## Density, band gap and mean nearest-neighbour distance calculated for crystals of space group Cc

The density, band gap and mean nearest-neighbour distance of 16 crystals of space group Cc, calculated at the PBEsol level with GPAW 26.7.0, are listed in the table. The mean atomic mass column is determined by the formula of each crystal, not by the calculations.

```
crystal     mean atomic mass (u)  density (g/cm³)  band gap (eV)  mean nearest-neighbour distance (Å)
Si2PbN4                    45.63              6.4          0.930                               1.7842
TiSnO4                     38.43              2.7          3.862                               1.8263
HfGeN2O                    59.03              5.7          3.349                               1.8384
PtGeO3                     63.14              8.9          0.390                               1.9190
HfSnO4                     60.20              3.4          3.832                               1.9277
Cu2SnS3                    57.00              4.8          0.000                               2.2992
Cd4SiS6                    60.92              4.5          1.425                               2.3377
AlGaTeS2                   57.69              3.8          1.912                               2.3444
Hg4SiS6                    92.98              6.6          0.411                               2.3456
In2Ag2GeS6                 64.58              4.7          0.738                               2.3670
Al3As2P                    43.63              3.3          1.342                               2.4037
Pd3PtSi3Ge                 83.90              9.3          0.000                               2.4394
SiSn                       73.40              4.6          0.000                               2.4701
GaAgAsBr                   83.10              5.3          0.000                               2.4802
GaAgTeSe                   96.04              5.9          0.226                               2.5327
ZrSnSe2S2                  72.00              4.9          0.000                               2.5647
```

The mean band gap is 2.858 eV for the 4 members that contain oxygen and 0.582 eV for the remainder of the set. In most cases, the mean nearest-neighbour distance is smaller where the band gap is larger. This tendency is not followed by Al3As2P and Cu2SnS3. Although the band gap of Al3As2P is larger (1.342 eV against 0.000 eV), its mean nearest-neighbour distance of 2.4037 Å is larger than the 2.2992 Å of Cu2SnS3.

The band gaps calculated with PBEsol are expected to be smaller than those found in experiment.